## Densities of states near the Fermi level of crystals of space group P2/m that contain nitrogen

The following values of the densities of states near the Fermi level refer to 13 crystals of space group P2/m that contain nitrogen and were obtained from PBE calculations performed with FLEUR MaX-R8.1. The mean atomic mass in the table is not a result of the calculations but follows directly from the chemical formula.

```
crystal    DOS within 0.2 eV of the Fermi level (states/eV per atom)  mean atomic mass (u)
Ta3WN4                                                          0.35                  97.8
HfWMo2N4                                                        0.45                  76.3
ZrHf2NbN4                                                       0.37                  74.6
ZrHf2TiN4                                                       0.39                  69.0
WMo3N4                                                          0.45                  66.0
HfMo3N4                                                         0.45                  65.3
HfTi2TaN4                                                       0.43                  63.9
Nb2Mo2CN3                                                       0.28                  54.0
Ti2TaNbN4                                                       0.44                  53.2
HfTi2NbN4                                                       0.44                  52.9
ZrHfTi2N4                                                       0.41                  52.7
TiMo3N4                                                         0.45                  49.0
HfTi2VN4                                                        0.43                  47.6
```

The mean atomic mass does not appear to follow the density of states near the Fermi level in any systematic way for the crystals listed here. In the series HfTi2VN4 0.43 states/eV per atom, HfTi2NbN4 0.44 states/eV per atom, HfTi2TaN4 0.43 states/eV per atom, in which one element is replaced by the next member of its group, the density of states near the Fermi level does not change in one direction throughout.